# Calculated longitudinal speed of sound and bulk modulus for crystals that contain boron

The table below lists the longitudinal speed of sound and bulk modulus of 15 crystals that contain boron, calculated with PBE in the unnamed plane-wave code.

| crystal | structure | longitudinal speed of sound (km/s) | bulk modulus (GPa) |
|---|---|---|---|
| B3PN2 | Cmc2_1 | 13.5 | 263.98 |
| AlBO3 | R-3c | 10.5 | 202.76 |
| Ti2MnB6 | R-3m | 10.3 | 230.28 |
| ScBO3 | R-3c | 8.9 | 159.65 |
| Ta2VB6 | R-3m | 7.6 | 293.91 |
| ScBSO2 | Cc | 7.4 | 112.27 |
| InBO3 | R-3c | 6.7 | 149.17 |
| InBPN | P3m1 | 6.7 | 125.22 |
| ScBS3 | R-3c | 6.7 | 71.48 |
| LaLuRh6B4 | P6/mmm | 5.9 | 205.98 |
| InBSbP | R3m | 5.0 | 68.75 |
| In3BAs2P2 | R3m | 4.5 | 61.17 |
| In2BSb2P | P3m1 | 4.0 | 53.07 |
| Li4GaBSb2 | R-3m | 4.0 | 35.91 |
| InBSb2 | R3m | 3.7 | 49.59 |

A higher bulk modulus mostly goes with a higher longitudinal speed of sound in this table. Compare LaLuRh6B4 and ScBSO2: the bulk modulus is 205.98 GPa for LaLuRh6B4 and 112.27 GPa for ScBSO2, so LaLuRh6B4 has the higher bulk modulus. Its longitudinal speed of sound, however, is lower: 5.9 km/s against 7.4 km/s. Likewise, Ta2VB6 has a higher bulk modulus than AlBO3, 293.91 GPa against 202.76 GPa, while the longitudinal speed of sound of Ta2VB6 is lower than that of AlBO3, 7.6 km/s against 10.5 km/s. The mean bulk modulus is 51.83 GPa over the 4 crystals that contain antimony and 170.53 GPa over the rest. Reading down the bulk modulus column, the highest value is that of Ta2VB6, 293.91 GPa, and the lowest value is that of Li4GaBSb2, 35.91 GPa. With bulk modulus values of 202.76 GPa and 205.98 GPa, AlBO3 and LaLuRh6B4 are almost equal in this respect. Their longitudinal speeds of sound, 10.5 km/s and 5.9 km/s, differ clearly.